**Calculated surface energy and mean nearest-neighbour distance of films with (0001) faces**

The table below lists the surface energy and mean nearest-neighbour distance of 9 films with (0001) faces, as calculated with PBEsol in GPAW.

\begin{tabular}{lrrrr}
\hline
crystal & crystal structure & film & surface energy (J/m²) & mean nearest-neighbour distance (Å) \\
\hline
Au(0001) & hcp & 12.2 Å & 0.9 & 2.877 \\
Al(0001) & P6\_3/mmc & 16.5 Å & 1.0 & 2.826 \\
Ag(0001) & P6\_3/mmc & 4.7 Å & 1.0 & 2.840 \\
In3Ni2(0001) & P-3m1 & 5.3 Å & 1.2 & 2.651 \\
NbGe2(0001) & P6\_222 & 6.8 Å & 2.0 & 2.668 \\
Zr(0001) & P6/mmm & 11.4 Å & 2.2 & 2.947 \\
SiO2(0001) & P3\_221 & 10.9 Å & 2.3 & 1.607 \\
W4Mo(0001) & R-3m & 13.7 Å & 3.9 & 2.628 \\
ReW4(0001) & R-3m & 9.1 Å & 3.9 & 2.567 \\
\hline
\end{tabular}

The mean nearest-neighbour distance ranges from 1.607 Å for SiO2(0001) to 2.947 Å for Zr(0001). The data indicate that mean nearest-neighbour distance and surface energy tend to move in opposite directions. A larger mean nearest-neighbour distance is mostly accompanied by a lower surface energy.

The tendency is not followed by Zr(0001) and Al(0001). Here Zr(0001) has the larger mean nearest-neighbour distance, 2.947 Å compared with 2.826 Å, while its surface energy of 2.2 J/m² is higher than the value of 1.0 J/m² for Al(0001). In3Ni2(0001) and W4Mo(0001) have almost equal mean nearest-neighbour distances, 2.651 Å and 2.628 Å. Their surface energies, however, are clearly different: 1.2 J/m² and 3.9 J/m².